# Crystals of two elements: volume per atom and density

Below are 14 crystals of two elements. Their volume per atom and density come from calculations with PBE in the unnamed plane-wave code.

```
crystal     structure  volume per atom (Å³)  density (g/cm³)
Zn2Tl           P-3m1                 21.62              8.6
Ta5Si          P6/mmm                 17.67             14.6
Sn2As            Cmcm                 26.59              6.5
Mo2Ge    antifluorite                 17.56              8.3
GeI         rock salt                 31.37              5.3
PtTe      zinc blende                 27.42              9.8
TiB2         I4_1/amd                  8.50              4.5
Re2Te            Pnnm                 17.18             16.1
WTe5            F-43m                 50.49              4.5
Ti3Si2          Pm-3m                 18.83              3.5
PtIr4           F-43m                 18.91             16.9
Cs2Cl            Pnnm                 63.56              2.6
TiO2         fluorite                  9.39              4.7
IrPb2     cubic Laves                 26.32             12.8
```

PtIr4 has the highest density in the table, at 16.9 g/cm³. Cs2Cl has the lowest density, at 2.6 g/cm³. There is no clear trend between density and volume per atom in this set of crystals. The mean atomic mass divided by the volume per atom gives the density. In units of u and Å³, this ratio times 1.6605 is the density in g/cm³. Of the crystals in the table, 3 contain titanium. On average, their density is 4.2 g/cm³. For the remaining ones it is 9.6 g/cm³. PBE usually gives volumes slightly larger than measured ones. So the densities are slightly too low.